I ran PBEsol calculations in GPAW 26.7.0 for 7 crystals of space group P-4m2. The table gives the resulting density of states near the Fermi level, mean nearest-neighbour distance and net spin moment per atom for each of them.

| crystal | DOS within 0.2 eV of the Fermi level (states/eV per atom) | mean nearest-neighbour distance (Å) | net moment per atom (μB) |
|---|---|---|---|
| FeCo2Ni4Pt | 1.06 | 2.475 | 1.1 |
| Li2CoSe2 | 0.53 | 2.458 | 0.5 |
| HfVS4 | 0.53 | 2.464 | 0.2 |
| Fe2Co3Ni3 | 0.76 | 2.456 | 1.5 |
| Ti2MnAl2FePd2 | 0.43 | 2.592 | 0.1 |
| VGe2Sn | 0.73 | 2.488 | 0.2 |
| MnFeCo2Ni4 | 1.04 | 2.458 | 1.3 |

The mean nearest-neighbour distance ranges from 2.456 Å for Fe2Co3Ni3 up to 2.592 Å for Ti2MnAl2FePd2. Crystals with a larger mean nearest-neighbour distance mostly have a smaller net spin moment per atom.

Among the exceptions I count FeCo2Ni4Pt and Li2CoSe2. Here the crystal with the larger mean nearest-neighbour distance, FeCo2Ni4Pt (2.475 Å against 2.458 Å), has the larger net spin moment per atom (1.1 μB against 0.5 μB). A similar mean nearest-neighbour distance does not guarantee a similar net spin moment per atom. For Li2CoSe2 I get 2.458 Å and 0.5 μB, for Fe2Co3Ni3 2.456 Å and 1.5 μB.